Here are 17 films with (100) faces with their minimum direct gap and ionisation energy. Every value comes from an HSE06@PBE calculation in GPAW. Before these calculations, the structures had been relaxed with PBEsol.

| crystal | crystal structure | film | minimum direct gap (eV) | ionisation energy (eV) |
|---|---|---|---|---|
| Al2GaSb3(100) | Imm2 | 8.7 Å | 1.353 | 5.0 |
| MgGeO3(100) | Pnma | 5.1 Å | 3.905 | 7.5 |
| Bi2SO2(100) | I4/mmm | 7.6 Å | 2.581 | 5.5 |
| Al4GaAs5(100) | Imm2 | 8.0 Å | 1.772 | 5.7 |
| InAlN2(100) | Pmn2_1 | 8.2 Å | 2.274 | 6.2 |
| MgGeN2(100) | Pna2_1 | 11.0 Å | 2.701 | 5.7 |
| In3AsP2(100) | I-4m2 | 4.2 Å | 2.329 | 5.6 |
| GaNO4(100) | I-4 | 6.8 Å | 4.504 | 8.5 |
| In2SeS(100) | Pmn2_1 | 6.1 Å | 1.477 | 5.9 |
| GaPO4(100) | I-4 | 7.4 Å | 5.062 | 9.9 |
| CsHF2(100) | I4/mcm | 15.3 Å | 8.422 | 9.3 |
| SnO2(100) | P4_2/mnm | 11.9 Å | 3.055 | 9.3 |
| Ga3As2P(100) | I-4m2 | 5.9 Å | 1.438 | 5.5 |
| PbCl2(100) | Pnma | 7.5 Å | 3.759 | 6.4 |
| Al2InAs3(100) | I-4m2 | 6.2 Å | 1.282 | 5.5 |
| MgF2(100) | rutile | 6.9 Å | 8.796 | 11.3 |
| Ga3AsP2(100) | Cmc2_1 | 5.8 Å | 2.137 | 5.9 |

The largest minimum direct gap belongs to MgF2(100), at 8.796 eV, and the smallest minimum direct gap to Al2InAs3(100), at 1.282 eV. A higher ionisation energy usually comes with a larger minimum direct gap here, with some exceptions. Take In2SeS(100) and Bi2SO2(100): the ionisation energy is higher for In2SeS(100) (5.9 eV against 5.5 eV), but the minimum direct gap is smaller (1.477 eV against 2.581 eV). Compare InAlN2(100) with MgGeN2(100) as well. The ionisation energy is higher for InAlN2(100), 6.2 eV against 5.7 eV, yet the minimum direct gap of InAlN2(100) is smaller: 2.274 eV against 2.701 eV for MgGeN2(100).